For 12 crystals that contain zinc, the minimum direct gaps were calculated with PBE0@PBE in GPAW, and the results are collected in the table. Before these calculations, the structures were relaxed with a different method, PBEsol. The column for mean atomic mass is derived from the formula rather than from the calculations.

| crystal | mean atomic mass (u) | minimum direct gap (eV) |
|---|---|---|
| CaZnC2O6 (R-3) | 22.55 | 8.018 |
| MgZnSi2O6 (Cm) | 24.18 | 6.392 |
| CaZnF4 (Cmmm) | 30.24 | 8.407 |
| MgZn6O7 (C2/m) | 37.76 | 3.773 |
| Mg3ZnSe4 (C2/m) | 56.77 | 2.708 |
| MgZnSe2 (Cm) | 61.91 | 3.552 |
| Cs6ZnSnS6 (Cm) | 83.85 | 3.809 |
| ZnTe (P6_222) | 96.49 | 1.939 |
| MgZn2CdTe4 (Pm) | 97.23 | 2.778 |
| ZnCd2Te2Se (P3m1) | 104.06 | 1.544 |
| ZnCdTe2 (I-42d) | 108.25 | 2.432 |
| ZnCd2HgTe4 (P-4m2) | 125.15 | 1.863 |

Among these crystals, the minimum direct gap is largest for CaZnF4 and smallest for ZnCd2Te2Se, at 8.407 eV and 1.544 eV respectively. There is a tendency for the minimum direct gap to be smaller where the mean atomic mass is higher. The trend does not hold everywhere. Compared with Mg3ZnSe4, Cs6ZnSnS6 has a higher mean atomic mass (83.85 u against 56.77 u), but its minimum direct gap is larger (3.809 eV against 2.708 eV).